### Calculated energy above the bulk and band gap, sheets that contain cadmium

Below are energy above the bulk and band gap for 10 sheets that contain cadmium. All numbers come from our own PBE+D3(BJ) calculations in GPAW.

```
crystal	form	energy above the bulk (J/m²)	band gap (eV)
Cd2PCl	3 layers	0.327	0.000
CdHgPCl	single layer	0.247	0.000
CdPtSb3	2 layers	0.904	0.000
Cd2AsBr	3 layers	0.301	0.000
CdSn3O4	single layer	0.578	1.522
CdSn5O6	single layer	0.579	1.573
CdPbI4	single layer	0.208	2.267
CdHgCl4	2 layers	0.198	2.651
MgCdBr2Cl2	3 layers	0.201	3.434
CdCl2	5 layers	0.197	3.540
```

The energy above the bulk and the band gap tend to move in opposite directions: a higher energy above the bulk usually comes with a smaller band gap. Not every pair follows the pattern. For CdSn5O6 and CdHgPCl, the energies above the bulk are 0.579 J/m² and 0.247 J/m², so CdSn5O6 has the higher energy above the bulk, yet the band gaps are 1.573 eV and 0.000 eV, and the band gap of CdSn5O6 is the larger one.